This table holds maximum atomic spin moment and lattice parameter a of 14 crystals of space group P-62m that contain germanium, each computed with PBEsol using VASP.

\begin{tabular}{lrr}
\hline
crystal & max. spin moment of an atom (μB) & a (Å) \\
\hline
GdAgGe & 6.81 & 7.083 \\
LaFeGe & 2.47 & 7.000 \\
AlFe6Ge2 & 2.14 & 6.797 \\
GaFe6Ge2 & 2.18 & 6.777 \\
Fe6SiGe2 & 2.26 & 6.443 \\
ScFeGe & 1.67 & 6.378 \\
Zr3Co3SiGe2 & 0.23 & 6.354 \\
Hf3Co3SiGe2 & 0.13 & 6.296 \\
Nb3Co3SiGe2 & 0.41 & 6.197 \\
Ta3Co3SiGe2 & 0.31 & 6.188 \\
TiCoGe & 0.13 & 6.087 \\
Ti3Co3SiGe2 & 0.09 & 6.078 \\
CoMoGe & 0.71 & 6.004 \\
Co3W3SiGe2 & 0.52 & 5.983 \\
\hline
\end{tabular}

- In most cases a larger maximum atomic spin moment comes with a larger lattice parameter a.
- CoMoGe and Hf3Co3SiGe2 run against this: CoMoGe has the larger maximum atomic spin moment (0.71 μB against 0.13 μB), yet its lattice parameter a is smaller, 6.004 Å against 6.296 Å.
- Likewise, Co3W3SiGe2 has a larger maximum atomic spin moment than Zr3Co3SiGe2 (0.52 μB against 0.23 μB) while its lattice parameter a (5.983 Å) is smaller than that of Zr3Co3SiGe2 (6.354 Å).
- Averaged over the 8 crystals that contain cobalt, the lattice parameter a is 6.148 Å, against 6.746 Å for the remaining ones.
- The lattice parameter a ranges from 5.983 Å for Co3W3SiGe2 to 7.083 Å for GdAgGe.